## Computed mean nearest-neighbour distance, Young's modulus, effective electron mass and transverse speed of sound for crystals that contain nitrogen

Listed below are 13 crystals that contain nitrogen together with their mean nearest-neighbour distance, Young's modulus, effective electron mass and transverse speed of sound. These quantities were computed at the HSE06 level, and the unnamed code was used for all calculations.

```
crystal      structure  mean nearest-neighbour distance (Å)  Young's modulus (GPa)  electron mass (mₑ)  transverse speed of sound (km/s)
Al4GaN5           R-3m                               2.0276                  521.0                0.41                              6.71
Sc4GaN5           R-3m                               2.2102                  346.0                0.34                              5.35
PNO         I2_12_12_1                               1.5702                  130.3                0.78                              4.70
Si3Ge2SnN8          Pm                               1.7696                  223.6                0.37                              4.31
Si2Ge3SnN8          Pm                               1.7853                  218.3                0.33                              4.12
SiGe4SnN8           Pm                               1.8169                  203.7                0.28                              3.89
Ge5SnN8             Pm                               1.8450                  197.2                0.25                              3.71
ZnWN2         P6_3/mmc                               2.1274                  353.9                0.44                              3.40
Ti2N2O          Cmc2_1                               1.8393                   89.8                0.85                              3.39
Ag2AsPN4           I-4                               1.8466                  189.5                0.32                              3.30
AgAsN2           I-42d                               1.9364                  151.4                0.23                              2.88
SbNO        I2_12_12_1                               1.9189                   34.7                0.46                              1.83
Au3N         ReO3 type                               2.1400                   77.1                0.34                              1.48
```

Crystals with a higher Young's modulus tend to have a higher transverse speed of sound as well. This tendency does not hold for ZnWN2 and PNO. Although ZnWN2 has the higher Young's modulus of the two (353.9 GPa against 130.3 GPa), its transverse speed of sound, 3.40 km/s, is lower than that of PNO, 4.70 km/s. Among the crystals considered, Al4GaN5 has the highest transverse speed of sound, at 6.71 km/s, while the lowest transverse speed of sound, 1.48 km/s, is obtained for Au3N.